For 12 crystals that contain sulfur, the lattice thermal conductivity at 300 K, density and mean nearest-neighbour distance were calculated with PET-OMAD-S using UPET and are given below.

| crystal | structure | lattice thermal conductivity at 300 K (W/(m K)) | density (g/cm³) | mean nearest-neighbour distance (Å) |
|---|---|---|---|---|
| RbBiS2 | R-3m | 2 | 5.319 | 2.95 |
| CdHgS2 | P3m1 | 2 | 6.256 | 2.53 |
| Mg3ZnS4 | R-3m | 2 | 3.261 | 2.56 |
| Cd2TeS | R3m | 4 | 5.459 | 2.60 |
| Zn6Te3Se2S | P3m1 | 7 | 5.421 | 2.47 |
| ZnCu2SiS4 | I-4 | 8 | 4.125 | 2.20 |
| ZnCu2GeS4 | I-4 | 10 | 4.493 | 2.27 |
| MgZn3SeS3 | P3m1 | 12 | 3.948 | 2.35 |
| Zn5Se4S | R3m | 14 | 5.160 | 2.40 |
| Zn3CdS4 | P-43m | 16 | 4.420 | 2.35 |
| ZnBeS2 | P-4m2 | 30 | 3.470 | 2.17 |
| Be4Te3S | P-43m | 38 | 4.687 | 2.27 |

The lattice thermal conductivity at 300 K and the mean nearest-neighbour distance tend to run in opposite directions: a higher lattice thermal conductivity at 300 K usually comes with a smaller mean nearest-neighbour distance. Zn3CdS4 and ZnCu2SiS4 run against this tendency. The lattice thermal conductivity at 300 K is 16 W/(m K) for Zn3CdS4 and 8 W/(m K) for ZnCu2SiS4, but the mean nearest-neighbour distance of Zn3CdS4, 2.35 Å, is larger than that of ZnCu2SiS4, 2.20 Å.